Worked example with crystals that contain zirconium: mean nearest-neighbour distance and formation energy

Here we look at 16 crystals that contain zirconium. For each one, the table gives the mean nearest-neighbour distance and formation energy as calculated with PBEsol using VASP.

| crystal | mean nearest-neighbour distance (Å) | formation energy (eV/atom) |
|---|---|---|
| Zr3CN2 (P2_1/m) | 2.28 | -1.6591 |
| MgZr (R-3m) | 3.03 | 0.0609 |
| Zr4Al2CO (P312) | 2.44 | -1.1525 |
| ZrTiPb2S6 (Amm2) | 2.42 | -0.9459 |
| ZrSiPb2O6 (P4mm) | 2.02 | -2.2449 |
| ZrHfN2 (Fdd2) | 2.25 | -1.9373 |
| ZrSiTe (P4/nmm) | 2.77 | -0.8822 |
| Zr2HfTiSe8 (Amm2) | 2.55 | -1.1397 |
| ZrSi3O8 (C222) | 1.81 | -2.7935 |
| NaZr2GaO6 (P4/mmm) | 2.19 | -2.2445 |
| Zr2HfWSi4 (Pm) | 2.54 | -0.7002 |
| Ba2ZrTiO6 (P4/mmm) | 2.18 | -3.2976 |
| ZrCuSn2 (P4/nmm) | 2.79 | -0.4005 |
| Zr2SiGe3 (Cm) | 2.64 | -0.7031 |
| ZrSnSe4 (Cmmm) | 2.64 | -0.6724 |
| Zr3MoN4 (Cmmm) | 2.24 | -1.5719 |

- One trend stands out: when the mean nearest-neighbour distance is larger, the formation energy is in most cases higher too.
- Exceptions do occur, such as ZrSiTe compared with Zr2HfWSi4. With 2.77 Å against 2.54 Å, ZrSiTe has the larger mean nearest-neighbour distance, but its formation energy (-0.8822 eV/atom) is lower than that of Zr2HfWSi4 (-0.7002 eV/atom).
- Among these crystals, MgZr has the highest formation energy (0.0609 eV/atom). The lowest value, -3.2976 eV/atom, is found for Ba2ZrTiO6.

Calculations of this kind do not tell us whether all of these crystals can be made, and some of them exist only on paper.